The following 14 crystals of two elements were calculated with PBE in VASP 6.6.1, and the table gives their volume per atom and density. Mean atomic masses follow from the formula of each crystal and are not results of the calculations.

| crystal | volume per atom (Å³) | density (g/cm³) | mean atomic mass (u) |
|---|---|---|---|
| LiBe4 (P4/mmm) | 14.9 | 0.96 | 8.60 |
| NaB (CsCl type) | 15.5 | 1.81 | 16.90 |
| NaF (R3m) | 14.3 | 2.43 | 20.99 |
| MoH3 (P6_322) | 6.9 | 6.00 | 24.74 |
| BeBr3 (I4/mmm) | 28.6 | 3.61 | 62.18 |
| TeS2 (fluorite) | 23.4 | 4.53 | 63.91 |
| Sn3Cl5 (Pm-3m) | 28.7 | 3.86 | 66.67 |
| Sc3W (Cu3Au type) | 20.9 | 6.34 | 79.68 |
| Ta2Al3 (P-3m1) | 19.7 | 7.47 | 88.57 |
| CaTa (CsCl type) | 24.8 | 7.40 | 110.51 |
| PbS (Cmc2_1) | 27.2 | 7.30 | 119.63 |
| Ba3Mo (P4/mmm) | 39.2 | 5.38 | 126.98 |
| TlRh2 (cubic Laves) | 17.7 | 12.80 | 136.73 |
| W3Ge2 (P-3m1) | 17.1 | 13.55 | 139.36 |

At the upper end of the density range is W3Ge2 with 13.55 g/cm³. At the lower end is LiBe4 with 0.96 g/cm³. The density and the mean atomic mass broadly rise together: a higher density usually comes with a higher mean atomic mass. MoH3 and Sn3Cl5 do not follow this tendency. MoH3 has the higher density (6.00 g/cm³ against 3.86 g/cm³), but its mean atomic mass (24.74 u) is lower than that of Sn3Cl5 (66.67 u). Sn3Cl5 has heavier atoms than MoH3 and is still less dense. The larger volume per atom explains this: 28.7 Å³ against 6.9 Å³, with density equal to mean atomic mass divided by volume per atom.